Volume per atom, Debye temperature and bulk modulus across crystals of two elements

This page collects the calculated volume per atom, Debye temperature and bulk modulus of 17 crystals of two elements, obtained with PBEsol in the unnamed code.

| crystal | volume per atom (Å³) | elastic Debye temperature (K) | bulk modulus (GPa) |
|---|---|---|---|
| SrCa (R-3m) | 46.0 | 154 | 14 |
| BaLi5 (P6/mmm) | 28.1 | 182 | 12 |
| AuSi (NiAs type) | 17.6 | 183 | 124 |
| Th3Sc (Cu3Au type) | 29.0 | 192 | 58 |
| V4W3 (I4/mmm) | 14.1 | 269 | 246 |
| ThP (CsCl type) | 21.6 | 271 | 115 |
| GaRe3 (Pm-3n) | 14.5 | 325 | 310 |
| Pt4Mo (I4/m) | 14.9 | 346 | 298 |
| IrAs3 (Im-3) | 19.1 | 390 | 144 |
| Nb3Sb (Pm-3n) | 18.0 | 394 | 187 |
| Si3Sn (R3m) | 23.3 | 401 | 74 |
| FeF2 (rutile) | 11.8 | 405 | 109 |
| HfSi2 (Cmcm) | 15.9 | 463 | 139 |
| Ru8W (I4/mmm) | 13.6 | 512 | 339 |
| NbCo2 (cubic Laves) | 12.2 | 533 | 261 |
| RuSi (CsCl type) | 12.3 | 543 | 279 |
| CrNi4 (I4/m) | 10.4 | 547 | 252 |

The volume per atom ranges from 10.4 Å³ for CrNi4 to 46.0 Å³ for SrCa. A higher Debye temperature tends to go with a smaller volume per atom. One exception is Si3Sn compared with V4W3: a higher Debye temperature (401 K against 269 K), but a larger volume per atom (23.3 Å³ against 14.1 Å³). Likewise, ThP has a higher Debye temperature than AuSi (271 K against 183 K), yet its volume per atom is larger, at 21.6 Å³ against 17.6 Å³.